This data set contains 10 crystals that contain scandium. For each, the unnamed code with r2SCAN provides the calculated mean nearest-neighbour distance, density of states near the Fermi level and electron–phonon coupling constant.

| crystal | structure | mean nearest-neighbour distance (Å) | DOS within 0.2 eV of the Fermi level (states/eV per atom) | electron–phonon coupling λ |
|---|---|---|---|---|
| ScP | P6_3/mmc | 2.66 | 0.117 | 0.1 |
| ScPd3 | Cu3Au type | 2.81 | 0.552 | 0.3 |
| Sc2O | I4_1/amd | 2.19 | 0.579 | 0.3 |
| Sc3Sb2S | P-3m1 | 2.80 | 0.331 | 0.3 |
| ScHf5 | P-62m | 3.12 | 0.618 | 0.3 |
| BaScO3 | cubic perovskite | 2.26 | 1.080 | 0.3 |
| ScSe | NiAs type | 2.75 | 0.586 | 0.4 |
| Mg2Sc6O | Fm-3m | 2.45 | 0.936 | 0.5 |
| ScS | rock salt | 2.60 | 0.515 | 0.9 |
| Sc2AsO | R-3m | 2.43 | 0.413 | 1.2 |

ScP shows the lowest density of states near the Fermi level (0.117 states/eV per atom), while BaScO3 shows the highest (1.080 states/eV per atom). In these data, the mean nearest-neighbour distance does not follow the density of states near the Fermi level in any clear way. The 4 crystals that contain oxygen have a mean density of states near the Fermi level of 0.752 states/eV per atom. The others average 0.453 states/eV per atom.